Below you will find 8 crystals that contain selenium. Their formation energy, density, band gap and mean nearest-neighbour distance were computed with r2SCAN in VASP.

```
crystal      structure  formation energy (eV/atom)  density (g/cm³)  band gap (eV)  mean nearest-neighbour distance (Å)
BiSb3Te4Se2       Imm2                      0.0165             6.73          0.000                                 3.00
Ge3Te2Se          C2/m                     -0.0335             6.09          0.233                                 2.88
WSe3            P4/ncc                     -0.1593             5.81          0.695                                 2.35
SnPbSeS         P4/mmm                     -0.5284             6.71          0.000                                 3.00
ZnCd6Te6Se          Cm                     -0.5839             5.65          1.108                                 2.74
Cd4PbSe5          C2/m                     -0.6568             7.22          0.497                                 2.84
Nb2Se3          P2_1/m                     -1.0012             6.81          0.000                                 2.58
Mg3Zn3Se4O2        R32                     -1.1052             4.37          0.000                                 2.27
```

Crystals with a higher formation energy tend to have a larger mean nearest-neighbour distance as well, though not in every case. Compare WSe3 with Cd4PbSe5: WSe3 has a higher formation energy (-0.1593 eV/atom versus -0.6568 eV/atom), and still its mean nearest-neighbour distance of 2.35 Å is smaller than the 2.84 Å of Cd4PbSe5. Among these crystals, BiSb3Te4Se2 has the highest formation energy (0.0165 eV/atom) and Mg3Zn3Se4O2 the lowest (-1.1052 eV/atom).

Calculations of this kind do not tell us whether all of these crystals can actually be made. Some of them exist only on paper.